For 7 crystals that contain tin, the table gives the density, volume per atom and formation energy as calculated with PBEsol in GPAW 26.7.0.

| crystal | structure | density (g/cm³) | volume per atom (Å³) | formation energy (eV/atom) |
|---|---|---|---|---|
| In2Au2Sn | P-3m1 | 10.7 | 23.1 | -0.170 |
| SiGe3Sn6 | Pm | 5.4 | 29.5 | 0.062 |
| CaTiSnPbO6 | F-43m | 6.8 | 12.5 | -2.278 |
| LiMgPdSn | P-42m | 6.3 | 16.8 | -0.558 |
| Si2GeSn | P-6m2 | 4.3 | 23.9 | 0.114 |
| Ge7Sn3 | Imm2 | 5.5 | 26.2 | 0.029 |
| Cu2SnO4 | spinel | 6.5 | 11.3 | -0.863 |

Si2GeSn has the highest formation energy in the table (0.114 eV/atom), and CaTiSnPbO6 has the lowest formation energy (-2.278 eV/atom). Crystals with a higher formation energy tend to have a larger volume per atom as well, although the trend is not strict. Compared with SiGe3Sn6, Si2GeSn has a higher formation energy (0.114 eV/atom against 0.062 eV/atom) but a smaller volume per atom (23.9 Å³ against 29.5 Å³), contrary to the trend. For the 3 crystals that contain germanium, we find a mean formation energy of 0.068 eV/atom. The remaining crystals average -0.967 eV/atom.